For each of 7 elemental crystals, the table shows the shear modulus, mean nearest-neighbour distance and bulk modulus. These figures were computed with rev-vdW-DF2, using Quantum ESPRESSO 7.5.

| crystal | structure | shear modulus (GPa) | mean nearest-neighbour distance (Å) | bulk modulus (GPa) |
|---|---|---|---|---|
| C | diamond | 517 | 1.5469 | 434.60 |
| C | R-3m | 117 | 1.4250 | 160.22 |
| Au | fcc | 20 | 2.9151 | 156.50 |
| Ge | diamond | 43 | 2.4716 | 62.18 |
| Se | P3_121 | 16 | 2.4475 | 24.25 |
| Se | P3_221 | 16 | 2.4474 | 24.23 |
| Se | R-3 | 12 | 2.4329 | 15.54 |

Crystals with a higher shear modulus tend to have a higher bulk modulus as well. Not every crystal fits. Ge has the higher shear modulus (43 GPa, against 20 GPa for Au) but the lower bulk modulus (62.18 GPa, against 156.50 GPa). The mean bulk modulus is 21.34 GPa for the 3 crystals that contain selenium and 203.38 GPa for all others.